Debye temperature and longitudinal speed of sound of crystals that contain oxygen

Below are the Debye temperature and longitudinal speed of sound for 13 crystals that contain oxygen. All values were calculated with MACE-MPA-0 using MACE 0.3.16.

```
crystal             structure  elastic Debye temperature (K)  longitudinal speed of sound (km/s)
HgO                    P3_121                          149.0                                2.16
CuSn5O6                    Cm                          168.3                                2.79
BaCuAgO2                 C2/c                          202.4                                3.41
HfNbPb2O6               Fm-3m                          334.4                                5.05
SrTi2PbO6                Amm2                          364.7                                4.60
Ta4Nb2O15                  Cm                          365.1                                5.04
IrMo3O8                  P2/m                          455.1                                6.52
Ba3SrHf4O12             Im-3m                          462.1                                5.99
LuScTi2O6               P-3m1                          467.2                                6.71
Y2Si3O9              P6_3/mcm                          480.5                                7.12
LaAlGa2O6                  R3                          489.7                                6.50
BaZrO3       cubic perovskite                          503.7                                6.65
AlGaCu2O4                P2/m                          509.2                                6.50
```

In most cases, a crystal with a higher Debye temperature also has a higher longitudinal speed of sound. Compare AlGaCu2O4 with LuScTi2O6. The Debye temperature of AlGaCu2O4 is higher (509.2 K against 467.2 K), while its longitudinal speed of sound is lower (6.50 km/s against 6.71 km/s).

Another case to look at is BaZrO3 compared with Y2Si3O9. Although BaZrO3 has the higher Debye temperature of the two, at 503.7 K against 480.5 K, its longitudinal speed of sound is lower: 6.65 km/s for BaZrO3, 7.12 km/s for Y2Si3O9. Looking at the Debye temperature column, the highest value belongs to AlGaCu2O4 (509.2 K) and the lowest to HgO (149.0 K). Calculations of this kind do not show whether all of these crystals can be made, and some of them exist only on paper.